Table of density and lattice parameter a for crystals with the wurtzite structure

GPAW 26.7.0 was used to calculate the density and lattice parameter a of 20 crystals with the wurtzite structure with SCAN, and the results were entered in the table. Mean atomic masses were taken from the composition given by each formula and were not part of the calculated results.

```
crystal  mean atomic mass (u)  density (g/cm³)  a (Å)
BN                         12              3.5   2.54
MgO                        20              2.9   3.29
AlN                        20              3.3   3.11
LiCl                       21              1.7   3.89
AlP                        29              2.4   3.86
BeSe                       44              4.2   3.64
ZnS                        49              4.2   3.79
GaP                        50              4.1   3.86
AlAs                       51              3.7   4.00
CdO                        64              6.6   3.64
InN                        64              6.9   3.54
SnC                        65              6.8   3.56
BeTe                       68              5.1   3.97
CdS                        72              4.8   4.15
MgTe                       76              3.7   4.57
InAs                       95              5.6   4.29
CdSe                       96              5.6   4.32
AgI                       117              5.5   4.64
InSb                      118              5.7   4.58
HgTe                      164              8.0   4.58
```

The largest lattice parameter a was calculated for AgI, at 4.64 Å, and the smallest lattice parameter a for BN, at 2.54 Å. The crystals with the higher mean atomic mass generally also had the larger lattice parameter a. An exception was InN: its mean atomic mass of 64 u was higher than the 21 u of LiCl, yet its lattice parameter a, 3.54 Å, was smaller than that of LiCl, 3.89 Å. Another exception was found for SnC and AlP. Although SnC had the higher mean atomic mass, at 65 u compared with 29 u for AlP, its lattice parameter a (3.56 Å) was smaller than that of AlP (3.86 Å). The 3 crystals that contain nitrogen had a mean lattice parameter a of 3.06 Å, the others a mean of 4.04 Å. Where a single element was replaced by the one below it in its group, the lattice parameter a increased each time (CdO 3.64 Å, CdS 4.15 Å, CdSe 4.32 Å).